## Calculated surface energy, density of states near the Fermi level, maximum atomic spin moment and maximum atomic orbital moment for films that contain nickel

Here are surface energy, density of states near the Fermi level, maximum atomic spin moment and maximum atomic orbital moment for 8 films that contain nickel. None of these are measured. They were calculated with PBEsol+SOC in VASP 6.6.1. Geometry: relaxed with PBEsol before the calculations shown here.

```
crystal	crystal structure	film	surface energy (J/m²)	DOS within 0.2 eV of the Fermi level (states/eV per atom)	max. spin moment of an atom (μB)	max. orbital moment of an atom (μB)
MnGaNi2(100)	I4/mmm	3.7 Å	2.04	0.60	3.849	0.017
FeNi(110)	P4/mmm	7.0 Å	2.76	1.03	2.889	0.073
FeNi3(311)	Cu3Au type	4.2 Å	2.74	1.08	2.990	0.083
Co4Ni(100)	C2/m	10.6 Å	2.83	1.14	1.811	0.112
AlNi3(311)	Cu3Au type	4.2 Å	2.64	1.19	0.340	0.044
InNi3(10-10)	P6_3/mmc	4.6 Å	1.53	1.31	0.385	0.038
CoNi2(0001)	P-3m1	6.0 Å	2.17	1.33	1.756	0.074
CoNi(11-20)	WC type	3.7 Å	2.87	1.78	1.925	0.100
```

The maximum atomic orbital moment ranges from 0.017 μB for MnGaNi2(100) to 0.112 μB for Co4Ni(100). Surface energy and maximum atomic orbital moment tend to go together. Where the surface energy is higher, the maximum atomic orbital moment is usually larger too. The tendency does not hold for MnGaNi2(100) and InNi3(10-10). The surface energy is 2.04 J/m² for MnGaNi2(100) and 1.53 J/m² for InNi3(10-10). The maximum atomic orbital moment is 0.017 μB for MnGaNi2(100) and 0.038 μB for InNi3(10-10), so smaller for MnGaNi2(100). Group the crystals. 3 of them contain cobalt, with a mean maximum atomic orbital moment of 0.095 μB. The others give a mean of 0.051 μB.